Here we have 6 films that contain sulfur. For each one, the electron affinity, band gap and ionisation energy were calculated with PBEsol+D3(BJ) in VASP 6.6.1. All structures had already been relaxed with r2SCAN. The values here were calculated on those structures.

| crystal | crystal structure | film | electron affinity (eV) | band gap (eV) | ionisation energy (eV) |
|---|---|---|---|---|---|
| La2SO2(10-11) | P-3m1 | 9.3 Å | 2.0 | 2.8 | 4.839 |
| Zn2BeSe2S(11-20) | P3m1 | 9.5 Å | 3.5 | 2.3 | 5.768 |
| LaSO(110) | Cmce | 10.7 Å | 1.9 | 1.8 | 3.696 |
| Zn2CdSeS2(100) | I-4m2 | 7.9 Å | 4.0 | 1.8 | 5.830 |
| SrAgSF(100) | P4/nmm | 8.1 Å | 3.0 | 0.9 | 3.905 |
| Cu2S(001) | P4_32_12 | 13.0 Å | 3.7 | 0.9 | 4.611 |

Zn2CdSeS2(100) has the highest ionisation energy here, 5.830 eV. LaSO(110) has the lowest, 3.696 eV. Now compare the ionisation energy with the electron affinity. Crystals whose ionisation energy is higher mostly have a larger electron affinity too. This is a tendency, not a strict rule. Compare La2SO2(10-11) with SrAgSF(100). The ionisation energy is 4.839 eV for La2SO2(10-11) and 3.905 eV for SrAgSF(100). The electron affinity is 2.0 eV for La2SO2(10-11) and 3.0 eV for SrAgSF(100). So here the trend breaks, since the electron affinity of La2SO2(10-11) is smaller.